Calculated mean nearest-neighbour distance and surface energy for films with (10-10) faces that contain carbon

For 6 films with (10-10) faces that contain carbon, the mean nearest-neighbour distance and surface energy were calculated with SevenNet-0 using SevenNet, and the results are collected in the table.

```
crystal         crystal structure    film  mean nearest-neighbour distance (Å)  surface energy (J/m²)
ScHf2C3(10-10)              P-3m1   8.5 Å                                2.223                   3.39
Zr3CN2(10-10)               P-3m1  11.3 Å                                2.212                   2.20
HfTa2C3(10-10)              P-3m1   5.5 Å                                2.082                   3.51
Si2GeC(10-10)              P6_3mc   5.9 Å                                2.007                   0.60
TiC(10-10)               P6_3/mmc   9.3 Å                                2.080                   2.05
CrMoC2(10-10)               P-3m1   9.7 Å                                2.039                   1.49
```

The highest surface energy in the table was found for HfTa2C3(10-10) (3.51 J/m²), the lowest surface energy for Si2GeC(10-10) (0.60 J/m²). Across the table, the surface energy was generally higher for crystals whose mean nearest-neighbour distance was larger. ScHf2C3(10-10) did not follow this tendency. Its mean nearest-neighbour distance was larger than that of HfTa2C3(10-10) (2.223 Å against 2.082 Å), yet its surface energy was lower, at 3.39 J/m² against 3.51 J/m². A nearly equal mean nearest-neighbour distance did not mean a similar surface energy: HfTa2C3(10-10) (2.082 Å) and TiC(10-10) (2.080 Å) gave a surface energy of 3.51 J/m² and 2.05 J/m², respectively.